**Calculated elastic constant C33 and transverse speed of sound across crystals of space group P3m1**

Here we have 11 crystals of space group P3m1. Their elastic constant C33 and transverse speed of sound were computed with SevenNet-0, using SevenNet 0.13.0.

| crystal | C33 (GPa) | transverse speed of sound (km/s) |
|---|---|---|
| LuYO3 | 182.1 | 2.1 |
| Zn4TeSe3 | 92.5 | 1.9 |
| Nb2WCN2 | 540.1 | 3.4 |
| TiNbC | 263.1 | 3.3 |
| Li3LaBiP | 77.5 | 2.0 |
| TiWC | 392.4 | 3.0 |
| MgNiCu | 190.7 | 2.4 |
| Zn3Te2Se | 80.3 | 1.8 |
| Cd5HgSe2S4 | 75.3 | 1.6 |
| ZrWC | 392.0 | 2.5 |
| HfWC | 422.6 | 2.3 |

If you compare crystals two at a time, the one with the higher transverse speed of sound mostly also has the higher elastic constant C33. The tendency does not hold for TiNbC and HfWC. The transverse speed of sound is 3.3 km/s for TiNbC and 2.3 km/s for HfWC, while the elastic constant C33 is 263.1 GPa and 422.6 GPa respectively, so the elastic constant C33 of TiNbC is lower. In the series TiWC 3.0 km/s, ZrWC 2.5 km/s, HfWC 2.3 km/s, only one element changes, moving down its group, and the transverse speed of sound falls at every step.